Calculated defect formation energy and gap between filled and empty levels of point defects in crystals that contain aluminium

This table contains the defect formation energy and gap between filled and empty levels of 15 point defects in crystals that contain aluminium. All values were obtained from calculations with r2SCAN in VASP 6.6.1.

| crystal | crystal structure | defect | defect formation energy (eV) | gap between filled and empty levels (eV) |
|---|---|---|---|---|
| Al2SiO5 | Pnma | O vacancy (next to 3 Al), cell of 31 atoms | 7.22 | 3.8 |
| AlGa2N3 | Cm | Cu interstitial, cell of 37 atoms | 6.61 | 0.0 |
| Sc2AlGaO6 | Cm | O vacancy (next to 2 Al and 1 Sc), cell of 29 atoms | 6.26 | 1.5 |
| AlGa2Sb2As | P3m1 | Sb vacancy (next to 3 Al and 1 Ga), cell of 23 atoms | 3.46 | 0.0 |
| Al2In2Sb3As | Pm | Sb vacancy (site 3 of 6), cell of 31 atoms | 3.08 | 0.0 |
| Al5GaAs3P3 | P3m1 | P-on-Ga antisite, cell of 48 atoms | 2.93 | 0.0 |
| AlGa2InP4 | Amm2 | P-on-In antisite, cell of 32 atoms | 2.64 | 0.2 |
| Al2PN | R3m | P-on-Al antisite (4-fold site), cell of 28 atoms | 2.57 | 0.0 |
| Al4Sb2AsP | R3m | Sb-on-Al antisite (next to 1 As and 3 P), cell of 32 atoms | 2.34 | 0.0 |
| Al6As3PN2 | P31m | P-on-N antisite, cell of 36 atoms | 0.60 | 0.4 |
| Al4PN3 | P-43m | H interstitial, cell of 65 atoms | 0.12 | 0.0 |
| Sr6AlGaN6 | P-6 | H interstitial, cell of 29 atoms | 0.08 | 0.0 |
| Al2InSb3 | Imm2 | Al-on-In antisite, cell of 30 atoms | 0.00 | 1.3 |
| Al4As3P | R3m | P-on-As antisite (site 1 of 3), cell of 32 atoms | -0.21 | 1.7 |
| AlGaIn2AsP3 | Amm2 | Al-on-In antisite, cell of 32 atoms | -0.68 | 1.2 |

Of the crystals in the table, the O vacancy in Al2SiO5 has the highest defect formation energy (7.22 eV) and the Al-on-In antisite in AlGaIn2AsP3 the lowest (-0.68 eV). For the crystals considered here, the gap between filled and empty levels and the defect formation energy vary largely independently of each other. Separating the 8 crystals that contain phosphorus from the remainder gives mean values of the defect formation energy of 1.29 eV and 3.82 eV, respectively. All defects are neutral, and their energies refer to the exchange of atoms with the pure elements.